### Calculated work function and density of states near the Fermi level for films that contain hafnium

We calculated work function and density of states near the Fermi level for 8 films that contain hafnium with PW91, using SIESTA. The table gives the results. The crystal structures were relaxed beforehand with PBE.

```
crystal          crystal structure                    film  work function (eV)  DOS within 0.2 eV of the Fermi level (states/eV per atom)
Hf3As2S3(10-10)              P-62m                  18.6 Å                4.23                                                       0.14
HfSi2(001)                    Cmcm                   9.1 Å                4.18                                                       0.35
ZrHfSi2(010)                P2_1/m                   3.8 Å                3.73                                                       0.63
HfNbN2(010)                   C2/m                   7.7 Å                3.53                                                       0.61
HfCo(110)                CsCl type                   4.5 Å                3.47                                                       0.79
HfTiSi2(100)                     –  7 Å, Hf at the surface                3.40                                                       0.57
Hf5NbC6(010)                  C2/m                   9.8 Å                2.91                                                       0.34
ZrHfN2(010)                   C2/m                   6.5 Å                2.78                                                       0.44
```

Of the crystals listed, Hf3As2S3(10-10) has the largest work function (4.23 eV) and ZrHfN2(010) the smallest work function (2.78 eV). The density of states near the Fermi level and the work function show no clear relation in this table.